Distance to the site's neighbours, change in volume per atom and substitution energy of germanium-doped crystals: calculated values

Using UPET with PET-MAD-S 1.6, I calculated the distance to the site's neighbours, change in volume per atom and substitution energy of 20 germanium-doped crystals, and these are the values.

| crystal | crystal structure | defect | mean distance to neighbours (Å) | change in volume (%) | substitution energy (eV) |
|---|---|---|---|---|---|
| Ba3SnO | Pm-3m | Ge-doped, cell of 35 atoms | 3.8175 | −0.780 | 0.80 |
| GaInTe2 | R-3m | Ge-doped, cell of 28 atoms | 3.0040 | 0.361 | 0.48 |
| Au5Sb | R32 | Ge-doped, cell of 24 atoms | 2.9189 | −1.672 | 0.05 |
| Nb3Sb | Pm-3n | Ge-doped, cell of 32 atoms | 2.8994 | −0.840 | 0.14 |
| AlW2Si3 | P4mm | Ge-doped, cell of 24 atoms | 2.6797 | 0.658 | 0.63 |
| Ta2Si | I4/mcm | Ge-doped, cell of 24 atoms | 2.6424 | 0.502 | 0.82 |
| Ga2HgTe4 | I-4 | Ge-doped, cell of 35 atoms | 2.6393 | 0.382 | 1.14 |
| Al2SbAs | P-4m2 | Ge-doped, cell of 32 atoms | 2.5819 | 0.000 | 1.04 |
| In2AsP | Cm | Ge-doped, cell of 24 atoms | 2.5791 | 1.052 | 1.40 |
| GaInAsP | Pm | Ge-doped, cell of 24 atoms | 2.5231 | 0.130 | 1.28 |
| InPt5P | P4/mmm | Ge-doped, cell of 28 atoms | 2.5040 | 0.963 | 0.34 |
| SiSn | Ama2 | Ge-doped, cell of 32 atoms | 2.5025 | 0.336 | −0.30 |
| Ga4In2Sb5P | Pm | Ge-doped, cell of 24 atoms | 2.4744 | −2.192 | 0.44 |
| AlGa4Sb5 | R3m | Ge-doped, cell of 30 atoms | 2.4530 | −1.568 | 0.52 |
| CuAsS | Pnma | Ge-doped, cell of 24 atoms | 2.4167 | −0.183 | −0.17 |
| Cu3AsSe4 | I-42m | Ge-doped, cell of 32 atoms | 2.4053 | −0.393 | −0.95 |
| Al2AsP | Cm | Ge-doped, cell of 48 atoms | 2.3915 | 0.286 | 2.14 |
| Ga6AsP5 | P3m1 | Ge-doped, cell of 36 atoms | 2.3859 | 0.848 | 1.64 |
| AlN | P6_3/mmc | Ge-doped, cell of 32 atoms | 1.9627 | 1.048 | 3.65 |
| GaInN2 | Cm | Ge-doped, cell of 36 atoms | 1.9146 | −0.160 | 0.54 |

There is no clear pattern connecting the distance to the site's neighbours with the substitution energy in these data.

All defects are neutral. Their energies are for atoms exchanged with the pure elements.